We calculated the minimum direct gap and density of 16 crystals that contain cadmium with PBEsol, using VASP. The results are shown in the table below.

```
crystal     structure  minimum direct gap (eV)  density (g/cm³)
Zn2CdHgTe4        R3m                     0.21            6.364
Zn2CdTeSe2       P3m1                     0.50            5.604
SrCd4S5          R-3m                     0.79            5.524
Cd5PbSe3S3       P3m1                     0.90            5.450
Cd3SnTeSe3       P3m1                     0.60            5.440
Zn4CdSe5        I-4m2                     0.99            5.435
MgZnCd2Te4       Amm2                     0.96            5.285
TiCdAs2           R3m                     0.79            5.150
Cd7Se2S5          R3m                     0.54            5.091
Mg2ZnCdTe4      P-42m                     1.48            4.755
CsCdHCO3        P-6m2                     0.59            4.659
MgSc4CdSe8      F-43m                     0.62            4.553
MgCd3S4            Pm                     1.52            4.197
Cs2CdPbCl6      Fm-3m                     3.18            4.190
Li4MgCdO4        C2/m                     1.72            3.472
Na2CdCl4         Pbam                     3.66            3.079
```

The crystal with the highest density is Zn2CdHgTe4 (6.364 g/cm³), and the one with the lowest density is Na2CdCl4 (3.079 g/cm³). In this table, a larger minimum direct gap mostly comes with a lower density. We should read this as a tendency, since not every pair of crystals follows it. One exception is given by Cd5PbSe3S3 and Cd7Se2S5, with values of minimum direct gap of 0.90 eV and 0.54 eV and values of density of 5.450 g/cm³ and 5.091 g/cm³. Here the crystal with the larger minimum direct gap, Cd5PbSe3S3, has the higher density. If we pick out the 5 crystals that contain tellurium, their mean density comes to 5.490 g/cm³. The others have a mean density of 4.618 g/cm³.